We calculate the distance to the site's neighbours, change in volume per atom and substitution energy of 10 indium-doped crystals with PET-OMAD-S, using UPET 0.3.1, and collect the results in the table below.

```
crystal,crystal structure,defect,mean distance to neighbours (Å),change in volume (%),substitution energy (eV)
CaCuO2,P4/mmm,"In-doped, cell of 32 atoms",2.04,2.945,-0.336
Cu3HgC,R-3m,"In-doped, cell of 35 atoms",2.80,0.444,0.129
Cr2AlC,P6_3/mmc,"In-doped, cell of 32 atoms",2.78,1.593,0.995
Na2LiSbO4,P-6m2,"In-doped, −1% biaxial strain in the (0001) plane, cell of 32 atoms",2.06,3.234,-0.843
SiGe7,R3,"In-doped, cell of 32 atoms",2.70,1.378,0.062
Cd2AsP3,C2,"In-doped, cell of 24 atoms",2.65,0.467,0.377
TiMoN2,P-6,"In-doped, cell of 36 atoms",2.22,1.747,3.378
SiGe,I2_12_12_1,"In-doped, cell of 32 atoms",2.53,1.824,0.882
Si3Ge4Sn,R3m,"In-doped, cell of 32 atoms",2.56,-0.286,0.289
Si3C,R3m,"In-doped, cell of 28 atoms",2.32,2.812,0.124
```

- The change in volume per atom ranges from -0.286 % for In-doped Si3Ge4Sn up to 3.234 % for In-doped Na2LiSbO4.
- You can see a tendency for the distance to the site's neighbours to be smaller where the change in volume per atom is larger.
- In-doped Cr2AlC and In-doped Si3Ge4Sn go against the tendency. The change in volume per atom of In-doped Cr2AlC is larger (1.593 %, compared with -0.286 %), and still its distance to the site's neighbours is larger: 2.78 Å compared with 2.56 Å.

All defects are neutral, and their energies refer to atoms exchanged with the pure elements.